Crystals that contain sulfur: formation energy, longitudinal speed of sound, elastic constant C12 and band gap

The table below lists the formation energy, longitudinal speed of sound, elastic constant C12 and band gap of 9 crystals that contain sulfur, calculated with LDA in GPAW.

```
crystal          formation energy (eV/atom)  longitudinal speed of sound (km/s)  C12 (GPa)  band gap (eV)
CdHgS2 (P-4m2)                      -0.4851                               3.751      44.85          0.159
NbAg3S4 (P-43m)                     -0.5214                               3.514      14.09          1.578
Cd2SnS3 (P-3m1)                     -0.5859                               4.641      59.97          0.000
GaInS3 (R3c)                        -0.6639                               5.206      86.35          0.374
CaMoS4 (I4_1/a)                     -0.9883                               4.556      40.04          0.311
Mg2SnS3 (P-3m1)                     -1.1876                               5.890      45.77          0.846
Mg3TeS2 (P3m1)                      -1.2380                               4.971      39.71          1.241
Y4AsPS3 (P-6m2)                     -1.7258                               5.256      69.73          0.000
Y4As2S3 (P-6m2)                     -1.7421                               5.050      66.11          0.000
```

At the top of the range for elastic constant C12 was GaInS3 with 86.35 GPa. At the bottom was NbAg3S4 with 14.09 GPa. There was a general trend in the table for the elastic constant C12 to be higher when the longitudinal speed of sound was higher. An exception to this was found in Mg2SnS3 compared with GaInS3: 5.890 km/s against 5.206 km/s for the longitudinal speed of sound, which is higher for Mg2SnS3, but 45.77 GPa against 86.35 GPa for the elastic constant C12, which is lower for Mg2SnS3.

Calculated with LDA, band gaps are usually below the measured ones.